Table: density of states near the Fermi level and work function for films that contain copper

In this table you will find 11 films that contain copper. I computed their density of states near the Fermi level and work function with vdW-DF-cx, running SIESTA. These values rest on structures that had already been relaxed, using PBEsol rather than the present method.

```
crystal             crystal structure                    film  DOS within 0.2 eV of the Fermi level (states/eV per atom)  work function (eV)
AlCu(11-20)                   WC type                  12.4 Å                                                       0.29               4.035
CuAu2Sn3(10-10)                 P-3m1                   7.4 Å                                                       0.55               4.181
Co2CuAg(010)                       Cm                   5.2 Å                                                       1.03               4.215
CoCu2Au3Sn6(10-10)              P-3m1                  10.8 Å                                                       0.54               4.239
Al2Cu(101)                     I4/mcm                   3.8 Å                                                       0.51               4.320
Cu3Sn(0001)                  P6_3/mmc                   6.4 Å                                                       0.38               4.582
NiCu(001)                        C2/m                  17.0 Å                                                       1.23               4.618
Fe3Ni5Cu2(110)                      –  9 Å, Cu at the surface                                                       0.76               4.667
CoCu(100)                        C2/m                  16.2 Å                                                       0.96               4.842
Co3Cu(001)                          –  8 Å, Cu at the surface                                                       1.13               4.904
CuRu3(111)                 Cu3Au type                   8.6 Å                                                       1.72               4.983
```

If we sort the table by density of states near the Fermi level, AlCu(11-20) comes at one end with 0.29 states/eV per atom and CuRu3(111) at the other with 1.72 states/eV per atom. Where the work function is larger, the density of states near the Fermi level is mostly higher as well. Not every pair fits. For Cu3Sn(0001) and CuAu2Sn3(10-10) the work function is 4.582 eV and 4.181 eV, the density of states near the Fermi level 0.38 states/eV per atom and 0.55 states/eV per atom, so Cu3Sn(0001) has the lower density of states near the Fermi level in spite of its larger work function. Likewise, Al2Cu(101) has a larger work function than Co2CuAg(010), at 4.320 eV compared with 4.215 eV, while its density of states near the Fermi level, 0.51 states/eV per atom, is lower than that of Co2CuAg(010), which is 1.03 states/eV per atom. I would single out Cu3Sn(0001) and NiCu(001): close in work function (4.582 eV, 4.618 eV), clearly apart in density of states near the Fermi level (0.38 states/eV per atom, 1.23 states/eV per atom).